What follows is a table of 6 crystals of space group R-3m that contain arsenic together with their lattice parameter a, density, Fermi velocity and density of states near the Fermi level, each value calculated with LDA in VASP 6.6.1.

| crystal | a (Å) | density (g/cm³) | mean Fermi velocity (×10⁵ m/s) | DOS within 0.2 eV of the Fermi level (states/eV per atom) |
|---|---|---|---|---|
| Sc2AsO | 3.42 | 5.158 | 4.297 | 0.44 |
| Al2AsP | 3.59 | 3.956 | 7.182 | 0.32 |
| Ga2AsP | 3.62 | 5.925 | 8.437 | 0.46 |
| GaAlAs2 | 3.72 | 5.640 | 7.426 | 0.49 |
| MgHfAs2 | 3.78 | 7.483 | 6.472 | 0.20 |
| In2AsP | 3.89 | 6.639 | 7.361 | 0.52 |

For most pairs of crystals in the table, the one whose lattice parameter a is larger also has the higher density. Not every pair fits the tendency. The lattice parameter a of Al2AsP (3.59 Å) is larger than that of Sc2AsO (3.42 Å), but the density of Al2AsP, 3.956 g/cm³, is lower than the 5.158 g/cm³ found for Sc2AsO. Among all entries, In2AsP shows the largest lattice parameter a and Sc2AsO the smallest lattice parameter a, with values of 3.89 Å and 3.42 Å respectively.